## Surface energy, band gap and mean nearest-neighbour distance of films that contain zinc

This table gives surface energy, band gap and mean nearest-neighbour distance for 14 films that contain zinc. Calculations done in the unnamed plane-wave code at the r2SCAN+D4 level.

| crystal | crystal structure | film | surface energy (J/m²) | band gap (eV) | mean nearest-neighbour distance (Å) |
|---|---|---|---|---|---|
| MgZn4O5(100) | C2/m | 8.7 Å | 2.476 | 0.000 | 1.97 |
| ZnCd3O4(010) | C2/m | 4.9 Å | 1.493 | 0.241 | 2.03 |
| SrZnO2(010) | Pnma | 6.6 Å | 1.211 | 2.094 | 2.04 |
| Mg3ZnO4(110) | P4/mmm | 8.5 Å | 1.153 | 3.053 | 2.09 |
| Zn2GaNO2(100) | Cmc2_1 | 14.4 Å | 1.142 | 1.779 | 1.91 |
| MgZnO2(110) | P4/mmm | 8.5 Å | 1.101 | 1.886 | 2.10 |
| ZnCdO2(110) | P4/mmm | 4.5 Å | 0.800 | 0.423 | 2.13 |
| ZnBe3TeSe2S(010) | Cm | 7.6 Å | 0.696 | 2.429 | 2.16 |
| ZnHgO2(11-20) | P3m1 | 6.8 Å | 0.563 | 1.535 | 1.93 |
| Zn2Cd2SeS3(11-20) | R3m | 8.0 Å | 0.518 | 2.253 | 2.37 |
| ZnSb2(001) | Pa-3 | 13.1 Å | 0.416 | 0.000 | 2.74 |
| Mg2Zn3Te5(010) | R3m | 6.6 Å | 0.409 | 2.429 | 2.63 |
| ZnTe(110) | zinc blende | 8.7 Å | 0.405 | 2.359 | 2.59 |
| ZnHgSe2(100) | Pna2_1 | 14.3 Å | 0.346 | 1.061 | 2.46 |

Largest value of surface energy is for MgZn4O5(100) (2.476 J/m²). Smallest is for ZnHgSe2(100) (0.346 J/m²). Surface energy and mean nearest-neighbour distance tend to move in opposite directions here. There are exceptions. Compare Mg3ZnO4(110) and ZnHgO2(11-20). Mg3ZnO4(110) has the higher surface energy, 1.153 J/m² against 0.563 J/m². But its mean nearest-neighbour distance is larger, 2.09 Å against 1.93 Å.